**Table of estimated Vickers hardness, transverse speed of sound and bulk modulus for crystals that contain indium**

The following table reports calculated estimated Vickers hardness, transverse speed of sound and bulk modulus for 7 crystals that contain indium. The calculations were made with r2SCAN+rVV10, and VASP 6.6.1 was used throughout.

```json
[
  {"crystal": "InN (wurtzite)", "estimated Vickers hardness (GPa)": 8, "transverse speed of sound (km/s)": 2.841, "bulk modulus (GPa)": 142},
  {"crystal": "In4AsN3 (P-43m)", "estimated Vickers hardness (GPa)": 6, "transverse speed of sound (km/s)": 2.451, "bulk modulus (GPa)": 110},
  {"crystal": "InP (wurtzite)", "estimated Vickers hardness (GPa)": 5, "transverse speed of sound (km/s)": 2.665, "bulk modulus (GPa)": 71},
  {"crystal": "InAs (zinc blende)", "estimated Vickers hardness (GPa)": 4, "transverse speed of sound (km/s)": 2.241, "bulk modulus (GPa)": 60},
  {"crystal": "InAs (wurtzite)", "estimated Vickers hardness (GPa)": 4, "transverse speed of sound (km/s)": 2.243, "bulk modulus (GPa)": 60},
  {"crystal": "InAlSb2 (P-4m2)", "estimated Vickers hardness (GPa)": 4, "transverse speed of sound (km/s)": 2.303, "bulk modulus (GPa)": 52},
  {"crystal": "InSb (wurtzite)", "estimated Vickers hardness (GPa)": 3, "transverse speed of sound (km/s)": 1.966, "bulk modulus (GPa)": 45}
]
```

The estimated Vickers hardness generally increases with the bulk modulus. Where the bulk modulus is higher, the estimated Vickers hardness is for the most part higher too. Down one group of the periodic table, with all other elements unchanged, the bulk modulus falls steadily: InN 142 GPa, InP 71 GPa, InAs (wurtzite) 60 GPa, InSb 45 GPa.